Here we collect 15 crystals that contain zinc and their mean nearest-neighbour distance and effective electron mass. Every value was calculated with WC, using SIESTA.

<table>
<tr><th>crystal</th><th>mean nearest-neighbour distance (Å)</th><th>electron mass (mₑ)</th></tr>
<tr><td>Zn3CdO4 (Amm2)</td><td>1.975</td><td>0.1</td></tr>
<tr><td>Zn5Se4S (R3m)</td><td>2.400</td><td>0.1</td></tr>
<tr><td>ZnWO4 (P2/c)</td><td>1.883</td><td>1.4</td></tr>
<tr><td>Mg2ZnCdSe4 (P-42m)</td><td>2.534</td><td>0.1</td></tr>
<tr><td>ZnGaTlO4 (R3m)</td><td>2.004</td><td>0.1</td></tr>
<tr><td>MgZn2CdSe4 (P-42m)</td><td>2.516</td><td>0.1</td></tr>
<tr><td>ZnSiO3 (R32)</td><td>1.841</td><td>0.3</td></tr>
<tr><td>MgZn3O4 (Pm)</td><td>1.973</td><td>0.2</td></tr>
<tr><td>Zn3CdSeS3 (P3m1)</td><td>2.382</td><td>0.1</td></tr>
<tr><td>MgZnCdTe3 (P3m1)</td><td>2.734</td><td>0.1</td></tr>
<tr><td>Zn3Cd2SeS4 (R3m)</td><td>2.385</td><td>0.1</td></tr>
<tr><td>Zn8Se3S5 (P3m1)</td><td>2.341</td><td>0.1</td></tr>
<tr><td>ZnCd3Se4 (P3m1)</td><td>2.583</td><td>0.1</td></tr>
<tr><td>MgZnSiO4 (Cm)</td><td>1.744</td><td>0.4</td></tr>
<tr><td>SrZnO2 (Cmcm)</td><td>2.120</td><td>0.3</td></tr>
</table>

The largest mean nearest-neighbour distance in the table belongs to MgZnCdTe3 (2.734 Å), the smallest mean nearest-neighbour distance to MgZnSiO4 (1.744 Å). There is a rough trend that the effective electron mass is smaller where the mean nearest-neighbour distance is larger. SrZnO2 and Zn3CdO4 go the other way. Although the mean nearest-neighbour distance of SrZnO2 (2.120 Å) is larger than that of Zn3CdO4 (1.975 Å), the effective electron mass of SrZnO2 (0.3 mₑ) is larger than that of Zn3CdO4 (0.1 mₑ).